# Crystals of two elements: volume per atom, elastic constant C12 and Young's modulus

Below are volume per atom, elastic constant C12 and Young's modulus of 8 crystals of two elements. We calculated them with UPET at the PET-MAD-S 1.6 level.

```
crystal               volume per atom (Å³)  C12 (GPa)  Young's modulus (GPa)
SrB6 (Pm-3m)                         10.48      20.81                  251.5
Li3Ge (Fm-3m)                        14.83      27.03                   56.6
LiAs (P4/mmm)                        16.08      36.52                   39.7
Al2Pd (antifluorite)                 17.26      96.63                   82.5
LiHg (CsCl type)                     17.92      32.68                   34.2
CuSe (zinc blende)                   20.04      73.26                   47.4
GeO2 (Fd-3m)                         20.62     116.16                   97.5
WS3 (P4/nmm)                         28.28      85.34                   60.0
```

A larger volume per atom mostly goes with a higher elastic constant C12 here. The tendency does not hold for CuSe compared with Al2Pd. CuSe has the larger volume per atom, 20.04 Å³ against 17.26 Å³. Its elastic constant C12 of 73.26 GPa is still lower than the 96.63 GPa of Al2Pd. Among the entries, 3 contain lithium. Their elastic constant C12 averages 32.08 GPa, while the other crystals average 78.44 GPa.